The table lists the estimated Vickers hardness, longitudinal speed of sound and band gap of 6 crystals of three elements, all calculated with r2SCAN+D3(BJ) in the unnamed plane-wave code.

| crystal | estimated Vickers hardness (GPa) | longitudinal speed of sound (km/s) | band gap (eV) |
|---|---|---|---|
| AlGa2N3 (Cmc2_1) | 18 | 8.335 | 3.26 |
| Ga4AsP3 (Cm) | 8 | 5.978 | 1.76 |
| Al4AsP3 (Cm) | 8 | 7.533 | 1.78 |
| Al2AsP (R3m) | 7 | 6.951 | 1.65 |
| In4AsP3 (Cm) | 5 | 4.733 | 0.82 |
| In2AsP (R3m) | 5 | 4.536 | 0.52 |

The highest longitudinal speed of sound in the table belongs to AlGa2N3 (8.335 km/s), the lowest to In2AsP (4.536 km/s). Taken over the whole table, a larger band gap is mostly found together with a higher longitudinal speed of sound. An exception is Al2AsP against Ga4AsP3: Al2AsP has the higher longitudinal speed of sound of the two (6.951 km/s against 5.978 km/s), yet its band gap of 1.65 eV is smaller than that of Ga4AsP3 (1.76 eV). Of the entries, 3 contain aluminium, and their mean longitudinal speed of sound is 7.606 km/s, compared with 5.082 km/s for the remaining crystals.